### Point defects in crystals that contain tantalum: calculated maximum gap near the Fermi level and maximum atomic spin moment

The table below gives the maximum gap near the Fermi level and maximum atomic spin moment for 13 point defects in crystals that contain tantalum, all of them calculated with HSE06 in VASP. All calculations start from structures that I relaxed previously with r2SCAN.

```
crystal     crystal structure                                               defect  max. gap near the Fermi level (eV)  max. spin moment of an atom (μB)
TaCr3Ag2S8               R-3m  S vacancy (next to 1 Ag and 3 Cr), cell of 27 atoms                                1.01                               3.1
Ta2O5                    Pmmn                                             12.5% Zr                                2.91                               0.4
LaTaO4                 P2_1/c                            W-doped, cell of 24 atoms                                2.93                               0.7
TaInO4                   P2/c                           Ge-doped, cell of 24 atoms                                3.72                               0.4
SrTa2O6                P4/mmm                    Sr interstitial, cell of 37 atoms                                3.76                               0.0
YScTa2O8                   P2                    Li interstitial, cell of 25 atoms                                5.33                               0.2
Lu2TaNbO8                  P2           Lu vacancy (site 1 of 2), cell of 23 atoms                                2.56                               0.5
CaTaAlO5                 C2/c                           Cd-doped, cell of 32 atoms                                3.88                               0.3
ScZrTaO6               P4_2nm                         Ta vacancy, cell of 35 atoms                                2.17                               1.1
Ba2ScTaO6              P4/mmm                         Ba vacancy, cell of 29 atoms                                1.47                               0.3
KTaO3        cubic perovskite                         Ta vacancy, cell of 34 atoms                                1.82                               0.6
Ba2LaTaO6                 R-3                           Mo-doped, cell of 40 atoms                                2.20                               0.8
Ta3N5                    Cmcm                           Ru-doped, cell of 48 atoms                                1.40                               2.0
```

The maximum atomic spin moment ranges from 0.0 μB for the Sr interstitial in SrTa2O6 to 3.1 μB for the S vacancy in TaCr3Ag2S8. I observe a general tendency for the maximum atomic spin moment to be smaller in crystals whose maximum gap near the Fermi level is larger, with some exceptions. The trend breaks down for W-doped LaTaO4 relative to the Ba vacancy in Ba2ScTaO6. Its maximum gap near the Fermi level is larger, at 2.93 eV against 1.47 eV, but its maximum atomic spin moment is larger, at 0.7 μB against 0.3 μB.